For 9 crystals of space group C2, the band gaps were calculated with LDA, using Quantum ESPRESSO 7.5, and are collected in the table that follows. The geometries were not optimized anew: they had been relaxed beforehand with r2SCAN. Unlike the other columns, the mean atomic mass is not calculated but obtained from the formula of each crystal.

```
crystal,mean atomic mass (u),band gap (eV)
TaAl2W3Mo2,122.3,0.000
TiHg4GeSe8,111.0,0.574
Ti2TaAl2W3,110.3,0.000
Ga2In3Sb5,109.3,0.000
ZnAlInTe2S2,75.2,0.817
Nb3AsP2,69.3,0.000
LaYTa2O8,59.8,3.969
Si3GeO8,23.7,4.750
SnC3O8,23.6,2.893
```

Grouping the table, we obtain a mean band gap of 3.871 eV for the 3 crystals that contain oxygen and of 0.232 eV for all others. The band gap and the mean atomic mass tend to move in opposite directions: where the band gap is larger, the mean atomic mass is mostly lower. One exception is TiHg4GeSe8. Its band gap of 0.574 eV exceeds the 0.000 eV of Nb3AsP2, while its mean atomic mass, at 111.0 u, is higher than that of Nb3AsP2, at 69.3 u.